Using UPET with PET-OMAD-S, I obtained density and mean nearest-neighbour distance for 11 crystals of two elements. These are listed in the table. The column with the mean atomic mass comes from the formulas, not from the calculations.

| crystal | structure | density (g/cm³) | mean nearest-neighbour distance (Å) | mean atomic mass (u) |
|---|---|---|---|---|
| In5Bi3 | I4/mcm | 8.9 | 3.1907 | 150 |
| KS | rock salt | 1.9 | 3.1543 | 36 |
| InSb | Immm | 7.4 | 3.0028 | 118 |
| Hg3Sn | C2/m | 12.1 | 2.8818 | 180 |
| InS | zinc blende | 4.0 | 2.7008 | 73 |
| AlAu | P2_1/m | 10.9 | 2.5868 | 112 |
| NbP | WC type | 6.6 | 2.5252 | 62 |
| BeAu2 | I4/mmm | 16.0 | 2.4934 | 134 |
| VSi2 | P6_422 | 4.8 | 2.4723 | 36 |
| Si3Sn | Pmma | 3.6 | 2.4211 | 51 |
| GeC | wurtzite | 5.9 | 1.9735 | 42 |

As a rule, the density is higher where the mean atomic mass is higher, though not in every case. InS and GeC are an exception. InS has the higher mean atomic mass (73 u against 42 u). Yet its density is lower, at 4.0 g/cm³ against 5.9 g/cm³.

Why is InS less dense than GeC when its atoms are heavier? They take up more room, 30.3 Å³ per atom compared with 11.9 Å³, and density is mean atomic mass over volume per atom. I also find the tendency broken by Si3Sn and VSi2. The mean atomic mass of Si3Sn is higher, 51 u compared with 36 u, but its density of 3.6 g/cm³ is lower than the 4.8 g/cm³ of VSi2. Although the atoms of Si3Sn are heavier than those of VSi2, Si3Sn is the less dense of the two. This follows from the volume per atom, which is 23.1 Å³ for Si3Sn and 12.4 Å³ for VSi2. Since density is mean atomic mass over that volume, the extra room outweighs the extra mass. I find the highest density for BeAu2 (16.0 g/cm³) and the lowest for KS (1.9 g/cm³).